For 13 films with (110) faces that contain arsenic, we report the band gap and electron affinity as obtained from calculations with PBE0@PBE, run in GPAW. The geometries come from an earlier relaxation with PBEsol and were kept as they were for the present calculations.

<table>
<tr><th>crystal</th><th>crystal structure</th><th>film</th><th>band gap (eV)</th><th>electron affinity (eV)</th></tr>
<tr><td>In2AsN(110)</td><td>–</td><td>9 Å, N at the surface</td><td>0.657</td><td>4.92</td></tr>
<tr><td>Cd2As2O7(110)</td><td>–</td><td>11 Å, O at the surface</td><td>4.477</td><td>4.50</td></tr>
<tr><td>Cd2As2SO6(110)</td><td>–</td><td>11 Å, S at the surface</td><td>3.995</td><td>4.17</td></tr>
<tr><td>BAs(110)</td><td>zinc blende</td><td>10.1 Å</td><td>1.790</td><td>4.06</td></tr>
<tr><td>Al7Sb2As5(110)</td><td>–</td><td>14 Å, Sb at the surface</td><td>1.491</td><td>3.96</td></tr>
<tr><td>Cd2As2SeO6(110)</td><td>–</td><td>11 Å, Se at the surface</td><td>3.560</td><td>3.94</td></tr>
<tr><td>InAs(110)</td><td>–</td><td>11 Å, As at the surface</td><td>1.765</td><td>3.78</td></tr>
<tr><td>AlAs(110)</td><td>–</td><td>8 Å, As at the surface</td><td>2.385</td><td>3.76</td></tr>
<tr><td>Al2SbAs(110)</td><td>–</td><td>8 Å, Sb at the surface</td><td>1.666</td><td>3.75</td></tr>
<tr><td>Ga5As2P3(110)</td><td>–</td><td>10 Å, As at the surface</td><td>2.054</td><td>3.70</td></tr>
<tr><td>In5Sb2As3(110)</td><td>–</td><td>11 Å, Sb at the surface</td><td>1.552</td><td>3.58</td></tr>
<tr><td>In2SbAs(110)</td><td>–</td><td>9 Å, Sb at the surface</td><td>1.861</td><td>3.26</td></tr>
<tr><td>In2AsP(110)</td><td>–</td><td>8 Å, As at the surface</td><td>2.438</td><td>3.21</td></tr>
</table>

Of all entries, Cd2As2O7(110) has the largest band gap, at 4.477 eV, while In2AsN(110) has the smallest band gap, at 0.657 eV. No clear trend connects the electron affinity with the band gap here.